Results for crystals of space group C2/m: density, maximum zone-centre phonon frequency without LO shift, transverse speed of sound and Young's modulus

The following table covers 9 crystals of space group C2/m. It shows their calculated density, maximum zone-centre phonon frequency without LO shift, transverse speed of sound and Young's modulus, obtained with PET-OMat-S in UPET 0.3.1.

```
crystal,density (g/cm³),"max. phonon at Γ, no LO shift (cm⁻¹)",transverse speed of sound (km/s),Young's modulus (GPa)
HfTi3C4,7.1,701.2,4.7,383.96
Zr2TaMoC4,8.9,686.5,4.5,438.76
Ru2W3Si10,8.5,424.9,3.8,302.77
Ta3VC4,12.4,717.6,3.8,438.09
Co2Cu,9.0,278.2,2.9,199.01
Ni3P2Cl2,4.8,370.4,2.5,82.92
FeCo2Te4,8.2,219.5,2.3,101.13
Ba3Cu2As4,5.5,229.1,2.1,59.04
In2NiAg,8.1,206.3,1.8,72.62
```

Most crystals with a higher density also have a higher Young's modulus. This is a tendency, not a strict rule. The tendency does not hold everywhere. Take Co2Cu and HfTi3C4. The density of Co2Cu is 9.0 g/cm³ and that of HfTi3C4 is 7.1 g/cm³, so Co2Cu has the higher density. Even so, the Young's modulus of Co2Cu is lower than that of HfTi3C4, 199.01 GPa compared with 383.96 GPa. Averaged over the 3 crystals that contain carbon, the density is 9.5 g/cm³. Averaged over all other crystals, it is 7.3 g/cm³.